Overview of gap between filled and empty levels and distance to the site's neighbours for tellurium-doped crystals

Here we collect 7 tellurium-doped crystals and their gap between filled and empty levels and distance to the site's neighbours. Every value was calculated with PBE+D3(BJ), using VASP.

| crystal | crystal structure | defect | gap between filled and empty levels (eV) | mean distance to neighbours (Å) |
|---|---|---|---|---|
| TiSnSeS3 | P3m1 | Te-doped, cell of 24 atoms | 0.000 | 2.8034 |
| MoSe2 | P6_3/mmc | Te-doped, cell of 24 atoms | 0.703 | 2.6968 |
| SiPCl | Cc | Te-doped, cell of 30 atoms | 0.000 | 2.4904 |
| WSe2 | P6_3/mmc | Te-doped, cell of 24 atoms | 0.835 | 2.7058 |
| ZrHfSe3S | P3m1 | Te-doped, cell of 24 atoms | 0.041 | 2.8639 |
| ZrSe2 | CdI2 type | Te-doped, cell of 27 atoms | 0.000 | 2.8828 |
| Sb4Se3S3 | Pmc2_1 | Te-doped, cell of 40 atoms | 0.834 | 3.0836 |

We see no clear connection between the gap between filled and empty levels and the distance to the site's neighbours here.